This table records the surface energy and maximum atomic spin moment calculated for 6 films with (010) faces. Quantum ESPRESSO was used with PBEsol throughout.

```json
[
  {"crystal": "FeSiGe(010)", "crystal structure": "Ima2", "film": "8.5 Å", "surface energy (J/m²)": 1.926, "max. spin moment of an atom (μB)": 1.193},
  {"crystal": "CoNiB(010)", "crystal structure": "Ima2", "film": "9.8 Å", "surface energy (J/m²)": 3.247, "max. spin moment of an atom (μB)": 1.312},
  {"crystal": "MgCoF4(010)", "crystal structure": "Cmmm", "film": "13.2 Å", "surface energy (J/m²)": 0.603, "max. spin moment of an atom (μB)": 2.553},
  {"crystal": "MnFeCo2(010)", "crystal structure": "Imm2", "film": "6.0 Å", "surface energy (J/m²)": 2.676, "max. spin moment of an atom (μB)": 3.182},
  {"crystal": "NbFeO4(010)", "crystal structure": "Cmmm", "film": "6.7 Å", "surface energy (J/m²)": 0.234, "max. spin moment of an atom (μB)": 3.632},
  {"crystal": "MnZnCdTe3(010)", "crystal structure": "Imm2", "film": "8.8 Å", "surface energy (J/m²)": 0.323, "max. spin moment of an atom (μB)": 4.272}
]
```

Crystals with a higher surface energy mostly had a smaller maximum atomic spin moment. One counterexample was CoNiB(010), whose surface energy of 3.247 J/m² was higher than that of FeSiGe(010), at 1.926 J/m². Its maximum atomic spin moment, 1.312 μB, was nevertheless larger than the 1.193 μB found for FeSiGe(010). No crystal in the table had a surface energy above that of CoNiB(010), which was 3.247 J/m², or below that of NbFeO4(010), which was 0.234 J/m².